This table collects calculated maximum instantaneous d-shell moment, Sommerfeld coefficient, maximum lasting d-shell moment and quasiparticle mass enhancement for 17 crystals of three elements. The calculations were carried out in w2dynamics with PBEsol+DMFT. The crystal structures had already been relaxed with PBEsol before these calculations were done. DMFT describes the paramagnet at 600 K.

| crystal | structure | max. instantaneous moment of a d shell (μB) | Sommerfeld coefficient γ (mJ/(K²·mol of atoms)) | max. lasting moment of a d shell (μB) | mass enhancement |
|---|---|---|---|---|---|
| FeSnPb | Ima2 | 2.199 | 21.2 | 1.566 | 4.159 |
| AlFe6Ge2 | P-62m | 2.137 | 22.1 | 1.369 | 2.832 |
| Mn4SiGe3 | R3 | 2.117 | 7.5 | 0.945 | 2.170 |
| FeGePb | Ima2 | 2.111 | 16.1 | 1.365 | 3.558 |
| MnFeB | P4/nbm | 1.993 | 5.9 | 0.720 | 1.790 |
| TiVSi4 | F222 | 1.836 | 1.0 | 0.135 | 1.148 |
| MnAl2Si | P6_3/mmc | 1.825 | 1.3 | 0.246 | 1.259 |
| Ni3Ag4Mo | R3m | 1.808 | 5.1 | 0.406 | 2.309 |
| FeCo3B4 | Pm | 1.763 | 3.9 | 0.551 | 1.599 |
| ZrV3C4 | Pm-3m | 1.739 | 1.5 | 0.172 | 1.188 |
| Hf5NbC3 | P31m | 1.690 | 1.9 | 0.099 | 1.017 |
| Hf2Nb4C3 | C2/m | 1.687 | 0.9 | 0.058 | 1.055 |
| Fe2Se2S | C2 | 1.675 | 1.3 | 0.355 | 1.433 |
| Co6CuPd | Pmm2 | 1.649 | 15.5 | 0.898 | 2.300 |
| Ni2Pt12Ru | I4/m | 1.637 | 4.9 | 0.380 | 1.260 |
| Ni2PtRu3 | Pmma | 1.598 | 4.5 | 0.260 | 1.357 |
| TiCo2Sn | Heusler | 1.592 | 6.1 | 0.525 | 1.983 |

The data suggest that the maximum lasting d-shell moment tends to increase with the Sommerfeld coefficient, even if not every crystal follows this. Hf5NbC3 goes against this. Its Sommerfeld coefficient is larger than that of MnAl2Si (1.9 mJ/(K²·mol of atoms) against 1.3 mJ/(K²·mol of atoms)), yet its maximum lasting d-shell moment is smaller (0.099 μB against 0.246 μB). Another case that does not fit is Ni3Ag4Mo against FeCo3B4. Although Ni3Ag4Mo has the larger Sommerfeld coefficient, at 5.1 mJ/(K²·mol of atoms) rather than 3.9 mJ/(K²·mol of atoms), its maximum lasting d-shell moment of 0.406 μB is smaller than the 0.551 μB calculated for FeCo3B4.